Results for crystals that contain titanium: mean nearest-neighbour distance and Fermi velocity

We calculated the mean nearest-neighbour distance and Fermi velocity of 10 crystals that contain titanium with rSCAN, running VASP 6.6.1, and the values are set out in the table below.

```
crystal                mean nearest-neighbour distance (Å)  mean Fermi velocity (×10⁵ m/s)
TiTa (P-3m1)                                         2.873                             3.1
TiAl (P4/nmm)                                        2.822                             2.7
TiPd3 (Cu3Au type)                                   2.753                             2.7
TiAl3 (I4/mmm)                                       2.703                             4.9
TiNiWMo (F-43m)                                      2.656                             2.8
TiMo (Cmmm)                                          2.654                             4.7
Ti2SiGe (P-6m2)                                      2.589                             4.0
TiNiSb (half-Heusler)                                2.558                             2.8
TiAlCo2 (P4/mmm)                                     2.514                             4.3
Ti2InN (R3m)                                         2.312                             2.8
```

The values of the mean nearest-neighbour distance spanned the range between Ti2InN, with 2.312 Å, and TiTa, with 2.873 Å. The values of the Fermi velocity were scattered without a clear pattern when set against the mean nearest-neighbour distance. The mean nearest-neighbour distance of TiNiWMo, 2.656 Å, lay close to that of TiMo, 2.654 Å. Their Fermi velocity, on the other hand, was clearly different: 2.8 ×10⁵ m/s against 4.7 ×10⁵ m/s.